For each of 16 crystals of three elements, the effective hole mass, effective electron mass and formation energy were calculated with r2SCAN in the unnamed code and entered in the table below.

| crystal | hole mass (mₑ) | electron mass (mₑ) | formation energy (eV/atom) |
|---|---|---|---|
| Cd2PbSe3 (P3m1) | 1.00 | 0.2 | −0.636 |
| Al2TeS2 (I4_1md) | 1.76 | 0.5 | −1.053 |
| BaSrO4 (I422) | 1.34 | 0.6 | −1.878 |
| HfRhP (half-Heusler) | 0.29 | 0.7 | −1.111 |
| SnSiO3 (P2/c) | 1.25 | 0.4 | −2.280 |
| ScInO3 (R32) | 1.41 | 0.4 | −2.813 |
| Ba3Ga2O6 (I4/mmm) | 1.20 | 0.4 | −2.541 |
| LiScO2 (P4_12_12) | 4.85 | 0.6 | −3.076 |
| CsIBr2 (R-3m) | 1.46 | 0.9 | −1.275 |
| MgCd4Te5 (R3m) | 0.27 | 0.1 | −0.665 |
| Cd4PbS5 (C2/m) | 0.50 | 0.3 | −0.730 |
| MnCd3Se4 (Pmm2) | 0.35 | 0.1 | −0.808 |
| Tl4SeS3 (Fmm2) | 0.54 | 0.3 | −0.349 |
| YIn4N5 (C2/m) | 0.51 | 0.1 | −0.346 |
| Al5InP6 (P31m) | 0.42 | 0.3 | −0.679 |
| Ga7BN8 (Pm) | 0.53 | 0.2 | −0.644 |

On the whole, the formation energy is lower where the effective electron mass is larger. A departure from this is found for HfRhP and ScInO3. Although the effective electron mass of HfRhP is larger (0.7 mₑ versus 0.4 mₑ), its formation energy is higher (−1.111 eV/atom versus −2.813 eV/atom). Another exception is found for Tl4SeS3 and MnCd3Se4. The effective electron mass of Tl4SeS3 (0.3 mₑ) is larger than that of MnCd3Se4 (0.1 mₑ), whereas the formation energy of Tl4SeS3, at −0.349 eV/atom, is higher than the −0.808 eV/atom obtained for MnCd3Se4. For the 5 crystals that contain oxygen, the mean formation energy comes to −2.518 eV/atom. The remaining crystals average −0.754 eV/atom. The highest formation energy belongs to YIn4N5 (−0.346 eV/atom) and the lowest to LiScO2 (−3.076 eV/atom).